The defect formation energy, outward shift of the neighbours and maximum shift of a host atom of 14 point defects in crystals that contain nickel were computed with PET-OMat-S in UPET 0.3.1. The table collects the results.

| crystal | crystal structure | defect | defect formation energy (eV) | mean outward shift of neighbours (Å) | max. shift of a host atom (Å) |
|---|---|---|---|---|---|
| Ni2PdPtSi4 | Pm | Si-on-Pt antisite, cell of 32 atoms | 2.68 | 0.00 | 0.169 |
| FeCoNi6 | P4/mmm | Ni vacancy (next to 4 Co and 8 Ni), cell of 31 atoms | 1.72 | -0.03 | 0.047 |
| Ni | fcc | Ni vacancy, cell of 26 atoms | 1.57 | -0.03 | 0.029 |
| Mg3HfNi8 | R3m | Ni vacancy (site 2 of 4), cell of 35 atoms | 1.50 | -0.02 | 0.040 |
| NiRuGe4 | R-3m | Ge-on-Ni antisite, cell of 24 atoms | 1.47 | 0.17 | 0.179 |
| NiCuSb2 | P-3m1 | Sb vacancy, cell of 35 atoms | 1.41 | 0.16 | 0.217 |
| Ni2Cu | CdI2 type | Cu vacancy, cell of 26 atoms | 1.36 | -0.03 | 0.041 |
| Ni3Sn | P6_3/mmc | Ni-on-Sn antisite, cell of 24 atoms | 0.74 | -0.07 | 0.078 |
| LaNi5 | P6/mmm | Ni vacancy (6-fold site), cell of 35 atoms | 0.41 | 0.00 | 0.180 |
| AlNiCu | P3m1 | Cu-on-Ni antisite, cell of 27 atoms | 0.25 | 0.01 | 0.034 |
| Ni3IrSi2Ge2 | I4mm | Ni-on-Ir antisite, cell of 32 atoms | 0.25 | -0.05 | 0.083 |
| ZnNi | P4/mmm | Zn-on-Ni antisite, cell of 32 atoms | 0.07 | 0.03 | 0.060 |
| CoNi3 | Cmmm | Ni-on-Co antisite, cell of 32 atoms | -0.09 | 0.01 | 0.013 |
| Al4NiRhRu2 | R-3m | Rh-on-Ru antisite, cell of 32 atoms | -0.69 | 0.01 | 0.026 |

The outward shift of the neighbours ranges from -0.07 Å for the Ni-on-Sn antisite in Ni3Sn to 0.17 Å for the Ge-on-Ni antisite in NiRuGe4. The defect formation energy shows no clear trend with the outward shift of the neighbours.

We consider neutral defects only. The energies assume that atoms are exchanged with the pure elements.